Crystals with the Heusler structure: calculated lattice parameter a and Drude plasma energy

Listed below are 12 crystals with the Heusler structure together with their lattice parameter a and Drude plasma energy. These quantities were computed at the PBEsol level, and GPAW 26.7.0 was used for all calculations.

```
crystal	a (Å)	Drude plasma energy (eV)
AlCu2Ag	6.0042	9.122
LiInAg2	6.5046	8.223
LiCd2Pt	6.4355	7.682
LiPd2Sn	6.2589	7.454
LiAl2Ir	6.0063	7.076
Li2MgTl	6.6752	6.648
LiGa2Ru	5.9962	6.619
LiIn2Ru	6.4201	6.016
TiNbRu2	6.1876	4.743
LiRuPb2	6.6926	4.714
Al2CoIr	5.8480	4.284
LiY2Al	7.2247	2.194
```

For the crystals in the table, the Drude plasma energy gives no clear indication of the lattice parameter a. Among the crystals considered, LiY2Al has the largest lattice parameter a, at 7.2247 Å, while the smallest lattice parameter a, 5.8480 Å, is obtained for Al2CoIr. For the 9 crystals that contain lithium, the lattice parameter a averages 6.4682 Å, against 6.0133 Å for all other entries.